# Calculated maximum zone-centre phonon frequency without LO shift and Young's modulus for crystals of space group Pmm2

I calculated the maximum zone-centre phonon frequency without LO shift and Young's modulus of 9 crystals of space group Pmm2 with PET-MAD-S 1.6, using UPET, and the table lists the results. Mean atomic masses are taken from the formula of each crystal. They are not calculated results.

| crystal | mean atomic mass (u) | max. phonon at Γ, no LO shift (cm⁻¹) | Young's modulus (GPa) |
|---|---|---|---|
| ZnAg6Sn | 103.9 | 161.6 | 63 |
| AlAg6Bi | 110.4 | 201.2 | 49 |
| Zn3Pt3Sn2 | 127.3 | 244.5 | 71 |
| Mg4PTe2Br | 57.9 | 395.6 | 29 |
| Sr2Li2AsP | 49.2 | 404.2 | 67 |
| Ca2Li2SbAs | 48.5 | 432.2 | 64 |
| TaMoN2 | 76.2 | 556.9 | 351 |
| HfTi2MoN4 | 53.3 | 699.8 | 456 |
| Nb4CN3 | 53.2 | 710.3 | 452 |

No crystal here exceeds the Young's modulus of HfTi2MoN4, which is 456 GPa, and none falls below that of Mg4PTe2Br, which is 29 GPa. I see a general tendency for the maximum zone-centre phonon frequency without LO shift to be higher in crystals whose Young's modulus is higher. The tendency does not hold for ZnAg6Sn and Mg4PTe2Br: with 63 GPa the Young's modulus of ZnAg6Sn is higher than the 29 GPa of Mg4PTe2Br, while the maximum zone-centre phonon frequency without LO shift of ZnAg6Sn, 161.6 cm⁻¹, is lower than that of Mg4PTe2Br, 395.6 cm⁻¹. Likewise, Zn3Pt3Sn2 runs against the tendency when set beside Ca2Li2SbAs: its Young's modulus is higher (71 GPa against 64 GPa), while its maximum zone-centre phonon frequency without LO shift is lower (244.5 cm⁻¹ against 432.2 cm⁻¹). ZnAg6Sn and Ca2Li2SbAs have nearly the same Young's modulus, 63 GPa and 64 GPa, but clearly different maximum zone-centre phonon frequencies without LO shift: 161.6 cm⁻¹ and 432.2 cm⁻¹. I compared the 3 crystals that contain nitrogen with the remainder. Their mean Young's modulus is 420 GPa, that of the others 57 GPa.